The following table reports the minimum optical phonon frequency, volume per atom and elastic constant C44 of 11 crystals that contain oxygen. All values were computed at the MACE-MPA-0 level with MACE.

| crystal | structure | min. optical phonon at Γ (cm⁻¹) | volume per atom (Å³) | C44 (GPa) |
|---|---|---|---|---|
| Ba2MoPbO6 | P4/mmm | -67.6 | 15.99 | 46.0 |
| Mg3ZnSn2O8 | R-3m | 137.3 | 11.70 | 55.9 |
| WMoO6 | P4/mmm | -231.8 | 14.34 | 63.2 |
| NbSiO4 | R-3m | -209.5 | 9.32 | 224.1 |
| Zn3CdO4 | R3m | 45.2 | 13.46 | 25.1 |
| YAl2Ga5O12 | R3 | 115.9 | 10.22 | 73.4 |
| CeAsO | P4/nmm | 75.8 | 17.68 | 54.5 |
| Sr2TiCrO6 | P4/mmm | -43.8 | 12.07 | 91.7 |
| GeO2 | rutile | 159.7 | 9.73 | 138.6 |
| La2CdMoO6 | R-3 | 52.9 | 14.34 | 6.9 |
| RbLaPb2O6 | P4/mmm | -71.5 | 15.74 | 47.3 |

The elastic constant C44 is highest for NbSiO4 (224.1 GPa) and lowest for La2CdMoO6 (6.9 GPa). The data indicate an inverse tendency: where the elastic constant C44 is higher, the volume per atom is mostly smaller. One departure from the trend involves CeAsO and La2CdMoO6: CeAsO has the higher elastic constant C44 of the two (54.5 GPa versus 6.9 GPa) but the larger volume per atom (17.68 Å³ versus 14.34 Å³). As is customary, an imaginary phonon frequency is given in the table as a negative value, which signals that the structure is not stable in its present form.